For 13 single layers that contain chlorine, the band gap and ionisation energy were calculated in VASP with PBEsol. The results are tabulated here.

```
crystal     band gap (eV)  ionisation energy (eV)
CaMg2Cl6             5.50                     8.2
MgHgCl4              2.81                     7.5
SbCl3                2.78                     7.1
CdHgCl4              2.75                     7.6
ZnGeCl6              2.66                     7.6
GeCl2                2.54                     6.8
In4BrCl3             2.40                     5.0
AgCl                 1.87                     6.8
CdGeBr4Cl2           1.85                     7.1
CaGeBr5Cl            1.81                     7.2
Zr3Cl2F4             1.27                     4.2
MnNiCl4              0.32                     6.0
SrSbSe2Cl            0.30                     5.4
```

A higher ionisation energy mostly goes with a larger band gap in this table. One case against the trend: for CaGeBr5Cl the ionisation energy is 7.2 eV and the band gap is 1.81 eV, for GeCl2 the ionisation energy is 6.8 eV and the band gap is 2.54 eV. The higher ionisation energy here comes with the smaller band gap. CaMg2Cl6 has the highest ionisation energy in the table (8.2 eV), and Zr3Cl2F4 has the lowest ionisation energy (4.2 eV).